### Computed net spin moment per atom, density of states near the Fermi level and energy above the bulk for single layers

For 14 single layers, the table gives net spin moment per atom, density of states near the Fermi level and energy above the bulk as calculated with PBE+D3(BJ) in VASP 6.6.1.

| crystal | net moment per atom (μB) | DOS within 0.2 eV of the Fermi level (states/eV per atom) | energy above the bulk (J/m²) |
|---|---|---|---|
| VAlTe2Se2 | 0.145 | 0.472 | 0.506 |
| Ca2FeClO3 | 0.598 | 0.375 | 0.481 |
| V2AsPS6 | 0.400 | 0.523 | 0.392 |
| TaVTe4 | 0.256 | 0.507 | 0.604 |
| MnCo2O6 | 0.527 | 0.740 | 0.309 |
| CoNiO4 | 0.167 | 0.433 | 0.330 |
| TiBr3 | 0.250 | 0.752 | 0.252 |
| VCl3 | 0.500 | 0.975 | 0.233 |
| Hf2VSe6 | 0.133 | 0.500 | 0.487 |
| CrNiO4 | 0.333 | 0.443 | 0.319 |
| Hf2VS6 | 0.111 | 0.469 | 0.444 |
| NiPSeS2 | 0.382 | 0.353 | 0.374 |
| Ti2Br3Cl3 | 0.250 | 0.751 | 0.244 |
| NbFeTe3 | 0.392 | 0.389 | 0.554 |

Across the table, the energy above the bulk and the net spin moment per atom vary without a clear connection. The energy above the bulk hardly separates Ca2FeClO3 (0.481 J/m²) from Hf2VSe6 (0.487 J/m²). Their net spin moment per atom, however, does: 0.598 μB for Ca2FeClO3 and 0.133 μB for Hf2VSe6. With 0.598 μB, Ca2FeClO3 has the largest net spin moment per atom in the table, while Hf2VS6 has the smallest, 0.111 μB.